Here we have 11 crystals of four elements, and the table gives their Fermi velocity and density of states near the Fermi level as we calculate them with PBEsol in VASP 6.6.1. The geometry comes from another method: we relax each crystal structure with PBE before computing anything else. The mean atomic mass in the table doesn't come from the calculations. We get it straight from the formula.

```
crystal           mean Fermi velocity (×10⁵ m/s)  mean atomic mass (u)  DOS within 0.2 eV of the Fermi level (states/eV per atom)
LiMgHgPd (F-43m)                            9.36                    85                                                      0.359
GaCdGeH (P3m1)                              9.32                    64                                                      0.252
AlGaSbN (P3m1)                              8.61                    58                                                      0.241
SnGeSiC (Pmm2)                              7.95                    58                                                      0.287
BaHfCCl (R3m)                               4.95                    91                                                      0.367
NbCoRuMo (Pmmm)                             4.32                    87                                                      1.096
TiTaAlCo (Pmmm)                             3.40                    79                                                      1.049
MnAlPtSn (F-43m)                            3.07                    99                                                      0.554
NiCuIrRu (Pmm2)                             3.00                   104                                                      1.013
MnAlNiSn (F-43m)                            3.00                    65                                                      0.686
MnNiPI (P3m1)                               2.96                    68                                                      0.548
```

When the density of states near the Fermi level goes up, the Fermi velocity mostly goes down. Take NbCoRuMo and MnNiPI. The density of states near the Fermi level of NbCoRuMo is higher, 1.096 states/eV per atom against 0.548 states/eV per atom, but its Fermi velocity, 4.32 ×10⁵ m/s, is higher than that of MnNiPI, 2.96 ×10⁵ m/s. If we split the table, the 3 crystals that contain nickel average 2.99 ×10⁵ m/s in Fermi velocity, while the rest average 6.37 ×10⁵ m/s. If we scan the Fermi velocity column, LiMgHgPd comes out on top and MnNiPI ends up at the bottom.